For 11 crystals of three elements, the bulk modulus, formation energy, elastic constant C44 and elastic constant C13 were calculated with SevenNet-l3i5, using SevenNet 0.13.0. The results are gathered in the table below.

```
crystal            bulk modulus (GPa)  formation energy (eV/atom)  C44 (GPa)  C13 (GPa)
Cs3NbO8 (I-42m)                    21                       -1.35        5.5         12
Sn2TeS (P4/mmm)                    47                       -0.28       11.8         17
In3AsP2 (I-4m2)                    55                       -0.23       34.4         40
ThMn2Ge2 (I4/mmm)                 101                       -0.50       44.9         75
VAl2Ge (P4/mmm)                   115                       -0.08       29.4        105
NbAl10W (P312)                    119                       -0.21       43.1         87
ZrSiC2 (P6_3mc)                   143                        0.08       22.0         89
TaAl2Cu (P4/mmm)                  148                       -0.26       53.4        119
CoNiPt (P3m1)                     172                        0.05       62.6        116
MnFeNi (P3m1)                     208                       -0.01      111.8        103
Ta2NbN3 (P-6)                     266                       -1.16      159.9        153
```

If we compare the elastic constant C13 with the bulk modulus, we see a general tendency for a higher elastic constant C13 to come with a higher bulk modulus. The tendency is not without exceptions. Compare VAl2Ge with ZrSiC2: the elastic constant C13 of VAl2Ge, 105 GPa, is higher than the 89 GPa of ZrSiC2, and yet the bulk modulus of VAl2Ge, 115 GPa, is lower than that of ZrSiC2, 143 GPa. Among the crystals in the table, Ta2NbN3 has the highest bulk modulus (266 GPa), and Cs3NbO8 has the lowest bulk modulus (21 GPa).